# Lattice parameter b, shear modulus and bulk modulus across a set of crystals of space group Cmcm

In the unnamed code, with r2SCAN+rVV10, the lattice parameter b, shear modulus and bulk modulus were calculated for 6 crystals of space group Cmcm, and the table reports the results.

| crystal | b (Å) | shear modulus (GPa) | bulk modulus (GPa) |
|---|---|---|---|
| MoSe3 | 16.5098 | 26 | 39.6 |
| ZrTe5 | 14.7712 | 12 | 24.6 |
| HfTe5 | 14.7269 | 12 | 25.1 |
| SiPbO3 | 11.0898 | 79 | 138.8 |
| SnPbO3 | 11.0139 | 52 | 105.7 |
| PbGeO3 | 10.9999 | 72 | 123.1 |

Of all entries, SiPbO3 shows the highest bulk modulus and ZrTe5 the lowest, with 138.8 GPa and 24.6 GPa respectively. Crystals with a higher shear modulus mostly have a higher bulk modulus as well.